Elastic constant C13 and mean nearest-neighbour distance computed for a set of crystals of space group R3m

For this entry we calculated the elastic constant C13 and mean nearest-neighbour distance of 12 crystals of space group R3m, using MACE-MPA-0 as implemented in MACE.

| crystal | C13 (GPa) | mean nearest-neighbour distance (Å) |
|---|---|---|
| GePb9 | 23.91 | 2.94 |
| Li4ZnAg2Sn | 15.08 | 2.75 |
| NaScPBr | 17.12 | 2.75 |
| Sn4Te3S5 | 14.63 | 2.70 |
| Ni2Pd2Pt3 | 144.90 | 2.65 |
| In5B2Sb7 | 32.75 | 2.62 |
| AlIn4As5 | 32.81 | 2.61 |
| Al4NiCu2 | 73.65 | 2.58 |
| GaIn4P5 | 41.66 | 2.53 |
| Ni2MoSi3 | 154.28 | 2.34 |
| HfWSiC | 88.22 | 2.28 |
| Cu2SiGeAs2S2 | 33.61 | 2.28 |

Crystals with a higher elastic constant C13 tend to have a smaller mean nearest-neighbour distance, though this is a tendency and not a strict rule. Take Ni2Pd2Pt3 (elastic constant C13 144.90 GPa, mean nearest-neighbour distance 2.65 Å) and Cu2SiGeAs2S2 (elastic constant C13 33.61 GPa, mean nearest-neighbour distance 2.28 Å). The first has the higher elastic constant C13, but its mean nearest-neighbour distance is larger, which goes against the trend. GePb9 and Sn4Te3S5 likewise do not follow the tendency. Although GePb9 has the higher elastic constant C13 of the two (23.91 GPa versus 14.63 GPa), GePb9 has a larger mean nearest-neighbour distance, with 2.94 Å versus 2.70 Å for Sn4Te3S5.